## Germanium vacancies: defect formation energy and maximum shift of a host atom

Here we compare 16 germanium vacancies by their defect formation energy and maximum shift of a host atom. All values come from calculations with r2SCAN in VASP 6.6.1.

```
crystal     crystal structure                                                     defect  defect formation energy (eV)  max. shift of a host atom (Å)
Ge                    diamond                               Ge vacancy, cell of 31 atoms                           3.0                          0.252
WMoSi2Ge2                P4mm  Ge vacancy (next to 1 Mo, 5 Si and 4 W), cell of 23 atoms                           2.2                          0.221
W2Si3Ge                  Amm2                               Ge vacancy, cell of 35 atoms                           1.8                          0.196
Ge3C                      R3m                 Ge vacancy (next to 1 C), cell of 27 atoms                           0.2                          0.510
SiGeO4                   Cmmm                               Ge vacancy, cell of 23 atoms                          11.6                          0.114
Ti4Si3Ge                 Fmmm                               Ge vacancy, cell of 31 atoms                           1.8                          0.087
ZnGeN2                    R3m                               Ge vacancy, cell of 27 atoms                           4.6                          0.431
ZrHfGe2O8                 I-4                 Ge vacancy (site 1 of 2), cell of 23 atoms                          11.1                          0.138
Mg8SiGe3                Pm-3m                               Ge vacancy, cell of 23 atoms                           2.9                          0.039
Pt4SiGe                  Cmmm                               Ge vacancy, cell of 23 atoms                           2.0                          0.082
Ca2Pd3Ge                 R-3m                               Ge vacancy, cell of 23 atoms                           2.7                          0.075
GeTe                      R3m                               Ge vacancy, cell of 31 atoms                           0.6                          0.150
Si6GeSn                   R3m                               Ge vacancy, cell of 31 atoms                           2.7                          1.222
SiGe3                   P-6m2                 Ge vacancy (site 2 of 3), cell of 31 atoms                           2.5                          0.385
PdPt3Si3Ge                 Pm                               Ge vacancy, cell of 31 atoms                           0.5                          0.139
Si3GeSn2                 P3m1                               Ge vacancy, cell of 23 atoms                           2.6                          1.234
```

We find no clear pattern between the defect formation energy and the maximum shift of a host atom in these crystals.